# Debye temperature and Poisson's ratio in a set of crystals of space group Pmm2

Here we look at 8 crystals of space group Pmm2. Their Debye temperature and Poisson's ratio were calculated with PET-OMat-S, using UPET, and are given in the table.

\begin{tabular}{lrr}
\hline
crystal & elastic Debye temperature (K) & Poisson's ratio \\
\hline
TiAlCu6 & 360 & 0.3471 \\
Sc2TiNbAg4 & 264 & 0.3457 \\
TiWSiC & 417 & 0.3277 \\
BaMg2PbSb & 178 & 0.2972 \\
TiCo3Ni3W & 481 & 0.2797 \\
Al5GaAs3P3 & 426 & 0.2541 \\
ZrNb2MoO8 & 622 & 0.2464 \\
HfTa2NbN4 & 593 & 0.2242 \\
\hline
\end{tabular}

When we compare the Debye temperature with the Poisson's ratio, we see that a higher Debye temperature usually comes with a lower Poisson's ratio. This does not hold for TiAlCu6 and BaMg2PbSb, though: the Debye temperature of TiAlCu6 is higher (360 K compared with 178 K), yet its Poisson's ratio is higher than that of BaMg2PbSb (0.3471 compared with 0.2972). Of all the crystals in the table, ZrNb2MoO8 has the highest Debye temperature (622 K) and BaMg2PbSb the lowest (178 K).